The table lists 8 crystals that contain niobium with their density of states near the Fermi level and volume per atom, all calculated with r2SCAN in VASP 6.6.1.

| crystal | structure | DOS within 0.2 eV of the Fermi level (states/eV per atom) | volume per atom (Å³) |
|---|---|---|---|
| Ta3NbN4 | Imm2 | 0.0 | 10.65 |
| TaNb2CN2 | Imm2 | 0.3 | 10.98 |
| NaLaNb2O6 | P4/mmm | 0.3 | 12.92 |
| TiNbAl6 | C2/m | 0.3 | 15.68 |
| NbZn3 | Cu3Au type | 0.3 | 14.95 |
| Ti2TaNbSi4 | Pmm2 | 0.5 | 15.13 |
| NbGa2 | P6/mmm | 0.5 | 15.92 |
| NbW | Amm2 | 0.6 | 16.82 |

- Sorting by density of states near the Fermi level roughly sorts by volume per atom as well, in the same direction.
- This does not hold for Ti2TaNbSi4 against TiNbAl6. With 0.5 states/eV per atom its density of states near the Fermi level is higher than the 0.3 states/eV per atom of TiNbAl6, but its volume per atom is smaller: 15.13 Å³ compared with 15.68 Å³.
- Split by whether they contain tantalum, the crystals give mean volumes per atom of 12.25 Å³ (the 3 that do) and 15.26 Å³ (the rest).